## Longitudinal speed of sound, transverse speed of sound and elastic constant C44 computed for a set of crystals that contain oxygen

This table gives computed longitudinal speed of sound, transverse speed of sound and elastic constant C44 for 7 crystals that contain oxygen. The calculations used rVV10 as implemented in VASP.

| crystal | longitudinal speed of sound (km/s) | transverse speed of sound (km/s) | C44 (GPa) |
|---|---|---|---|
| HfPbO3 (cubic perovskite) | 5.35 | 3.0 | 72.3 |
| SnPbO3 (cubic perovskite) | 5.43 | 3.1 | 76.5 |
| HfO2 (I4_1/amd) | 5.52 | 2.4 | 27.9 |
| PbZrO3 (cubic perovskite) | 5.82 | 3.2 | 64.4 |
| SnO2 (I4_1/amd) | 5.89 | 2.8 | 32.6 |
| BaTiO3 (cubic perovskite) | 7.28 | 4.3 | 119.9 |
| BaSiO3 (cubic perovskite) | 7.29 | 4.3 | 200.2 |

We observe a positive trend between the elastic constant C44 and the transverse speed of sound. Exceptions may occur. HfPbO3 and PbZrO3 run against this trend. HfPbO3 has the higher elastic constant C44 (72.3 GPa against 64.4 GPa). Yet its transverse speed of sound is lower (3.0 km/s against 3.2 km/s). At 200.2 GPa, BaSiO3 shows the highest elastic constant C44 of the set. HfO2 shows the lowest, with 27.9 GPa.